# Debye temperature, minimum optical phonon frequency and mean nearest-neighbour distance of crystals of space group Imm2

The Debye temperature, minimum optical phonon frequency and mean nearest-neighbour distance of 10 crystals of space group Imm2 are tabulated below. I obtained them from calculations with PET-OMat-S, carried out in UPET 0.3.1.

| crystal | elastic Debye temperature (K) | min. optical phonon at Γ (cm⁻¹) | mean nearest-neighbour distance (Å) |
|---|---|---|---|
| GaIn4As2P3 | 280.24 | 46 | 2.563 |
| NiPtW | 346.33 | 116 | 2.656 |
| ZnCd2Hg2Te5 | 157.45 | 23 | 2.820 |
| Ga3As2P | 342.70 | 75 | 2.422 |
| Ge9Pb | 275.27 | 36 | 2.524 |
| Hf3VN4 | 505.34 | 104 | 2.194 |
| SiGe4Sn | 312.10 | 61 | 2.513 |
| Hf2VCN2 | 539.85 | 133 | 2.182 |
| MgCd2Te2S | 187.40 | 35 | 2.694 |
| Ti3TaAl8 | 519.13 | 97 | 2.735 |

The data show a positive link between Debye temperature and minimum optical phonon frequency, although some crystals may not follow it. Not every crystal fits. Compared with NiPtW, Ti3TaAl8 has a higher Debye temperature (519.13 K versus 346.33 K) but a lower minimum optical phonon frequency (97 cm⁻¹ versus 116 cm⁻¹). The Debye temperature ranges from 157.45 K for ZnCd2Hg2Te5 to 539.85 K for Hf2VCN2.

Some of these crystals exist only on paper, and calculations like these do not show which of them can be made.